Calculated change in volume per atom and substitution energy for carbon-doped crystals

The table lists 10 carbon-doped crystals with their change in volume per atom and substitution energy. I calculated all values with PBE in Quantum ESPRESSO.

\begin{tabular}{lrrrr}
\hline
crystal & crystal structure & defect & change in volume (\%) & substitution energy (eV) \\
\hline
YSc4N5 & R-3m & C-doped, cell of 30 atoms & 0.8 & 3.7 \\
YSc2N3 & C2/m & C-doped, cell of 24 atoms & 0.9 & 3.7 \\
Hf3Ge3N8 & R3 & C-doped, cell of 28 atoms & 1.3 & 1.8 \\
NbN & WC type & C-doped, +1.5\% biaxial strain in the (0001) plane, cell of 36 atoms & -0.1 & 1.5 \\
Ti2NbN3 & P-3m1 & C-doped, cell of 24 atoms & 0.5 & 1.5 \\
TaMoN & P4/nmm & C-doped, cell of 24 atoms & 0.4 & 0.9 \\
MoN & P6\_3mc & C-doped, cell of 32 atoms & 0.2 & 0.8 \\
TaN & NiAs type & C-doped, cell of 36 atoms & 0.1 & 0.8 \\
WMoN2 & P3m1 & C-doped, cell of 32 atoms & 0.1 & 0.6 \\
YB2 & P6/mmm & C-doped, −1\% biaxial strain in the (0001) plane, cell of 24 atoms & -0.2 & 0.5 \\
\hline
\end{tabular}

For change in volume per atom, the range runs from -0.2 % for C-doped YB2 up to 1.3 % for C-doped Hf3Ge3N8. The substitution energy and the change in volume per atom tend to rise together in this table. I note an exception in C-doped NbN and C-doped MoN. The substitution energy is 1.5 eV for C-doped NbN and 0.8 eV for C-doped MoN, and the change in volume per atom is -0.1 % and 0.2 %, so the change in volume per atom of C-doped NbN is smaller.